Linear thermal expansion coefficient at 300 K, Poisson's ratio and heat capacity at 300 K for crystals that contain strontium

Listed below are 12 crystals that contain strontium. For each, the linear thermal expansion coefficient at 300 K, Poisson's ratio and heat capacity at 300 K were calculated with PET-OMAD-S, using UPET.

```
crystal         structure  linear thermal expansion at 300 K (×10⁻⁶/K)  Poisson's ratio  isobaric heat capacity at 300 K (J/(K·mol of atoms))
Ba2SrAl3Si3H3          R3                                         14.5            0.202                                                 18.76
Ba2SrAl3Ge3H3          R3                                         17.2            0.205                                                 19.43
SrFe2P2            I4/mmm                                         11.1            0.236                                                 21.86
SrCa3Br2N2             Pm                                         16.9            0.234                                                 23.32
SrLaCu4Si4           Cmmm                                         12.6            0.233                                                 23.41
SrCuP            P6_3/mmc                                          9.9            0.212                                                 23.67
SrCaS2             P4/mmm                                         14.0            0.238                                                 23.88
BaSr3S4             Pm-3m                                         13.9            0.250                                                 24.25
SrZnAsF            P4/nmm                                         20.8            0.268                                                 24.28
BaSr3Br2N2             Pm                                         19.7            0.257                                                 24.29
Ba3SrBr2N2             Pm                                         18.5            0.281                                                 24.53
Sr3Ca          Cu3Au type                                         23.7            0.271                                                 25.19
```

In most cases, the crystal with the higher heat capacity at 300 K also has the higher Poisson's ratio. Some pairs break this pattern. SrCuP and SrFe2P2 go against this tendency. SrCuP has the higher heat capacity at 300 K of the two (23.67 J/(K·mol of atoms) against 21.86 J/(K·mol of atoms)). Yet its Poisson's ratio is lower (0.212 against 0.236). Split the table by whether the crystals contain bromine. The 3 that do have a mean Poisson's ratio of 0.257. The others average 0.235. Among these crystals, the Poisson's ratio is highest for Ba3SrBr2N2 (0.281). It is lowest for Ba2SrAl3Si3H3 (0.202).